This entry collects the defect formation energy, outward shift of the neighbours and maximum shift of a host atom of 13 gallium vacancies. All values come from PBE calculations run in Quantum ESPRESSO.

```
crystal    crystal structure                                                                defect  defect formation energy (eV)  mean outward shift of neighbours (Å)  max. shift of a host atom (Å)
ZnGa2O4               spinel                                          Ga vacancy, cell of 27 atoms                           8.6                                  0.18                          0.200
GaInO3                   R-3                                          Ga vacancy, cell of 39 atoms                           9.0                                  0.22                          0.320
GaCuO2              P6_3/mmc  Ga vacancy, −1% biaxial strain in the (0001) plane, cell of 31 atoms                           6.5                                  0.12                          0.142
Ga2AsP                   R3m                   Ga vacancy (next to 1 As and 3 P), cell of 27 atoms                           4.0                                 -0.14                          0.271
ScGaN2                  Pmmn                                          Ga vacancy, cell of 31 atoms                           5.1                                  0.12                          0.178
GaInN2                  P3m1                                          Ga vacancy, cell of 35 atoms                           6.5                                  0.36                          0.371
GaIn3N4                   Pm                                          Ga vacancy, cell of 31 atoms                           6.6                                  0.37                          0.446
ScAlGa2O6                 Cm                            Ga vacancy (site 2 of 2), cell of 29 atoms                           8.5                                  0.15                          0.321
Ga3SbAsP                P3m1                  Ga vacancy (next to 3 As and 1 Sb), cell of 23 atoms                           2.3                                 -0.28                          0.432
AlGaNi2              Heusler                                          Ga vacancy, cell of 31 atoms                           1.7                                 -0.02                          0.039
Sc4GaN5                 R-3m                                          Ga vacancy, cell of 39 atoms                           5.5                                  0.11                          0.106
Ga2InAs3                Imm2                                          Ga vacancy, cell of 29 atoms                           3.2                                 -0.24                          0.301
Ga3PO7                   R3m                                          Ga vacancy, cell of 32 atoms                           9.5                                  0.06                          0.246
```

The outward shift of the neighbours and the defect formation energy move largely in step, and a higher defect formation energy is found mostly among the crystals whose outward shift of the neighbours is larger. Not every pair follows it, however. For the Ga vacancy in GaInN2 the outward shift of the neighbours is 0.36 Å and for the Ga vacancy in Ga3PO7 it is 0.06 Å, so the Ga vacancy in GaInN2 has the larger outward shift of the neighbours, but its defect formation energy of 6.5 eV is lower than the 9.5 eV found for the Ga vacancy in Ga3PO7. The largest outward shift of the neighbours in the set belongs to the Ga vacancy in GaIn3N4 (0.37 Å), and the smallest belongs to the Ga vacancy in Ga3SbAsP (-0.28 Å). A mean outward shift of the neighbours of -0.22 Å is found for the 3 crystals that contain arsenic, compared with 0.17 Å for all other entries.